What follows is a table of 6 films with (111) faces. The density of states near the Fermi level and work function in it were calculated at the PBEsol+SOC level with VASP 6.6.1. The crystal structures were relaxed beforehand with PBEsol, not with the method used for these values.

| crystal | crystal structure | film | DOS within 0.2 eV of the Fermi level (states/eV per atom) | work function (eV) |
|---|---|---|---|---|
| Mo3S2O4(111) | – | 8 Å, S at the surface | 0.7 | 5.5 |
| CoPt3(111) | – | 11 Å, Co at the surface | 1.4 | 5.5 |
| Ti2Co3Pt15(111) | – | 11 Å, Ti at the surface | 1.4 | 5.4 |
| Co(111) | fcc | 10.0 Å | 1.1 | 5.2 |
| Mo3Se2O4(111) | – | 8 Å, Se at the surface | 0.5 | 4.9 |
| Al2Pt(111) | antifluorite | 6.8 Å | 0.5 | 4.2 |

Looking down the columns, crystals with a larger work function usually also show a higher density of states near the Fermi level. Mo3S2O4(111) and Ti2Co3Pt15(111) go against the trend. The work function is larger for Mo3S2O4(111) (5.5 eV versus 5.4 eV), but the density of states near the Fermi level of Mo3S2O4(111) (0.7 states/eV per atom) is lower than that of Ti2Co3Pt15(111) (1.4 states/eV per atom). Among the 3 crystals that contain cobalt, the mean density of states near the Fermi level is 1.3 states/eV per atom. The remaining crystals give 0.6 states/eV per atom.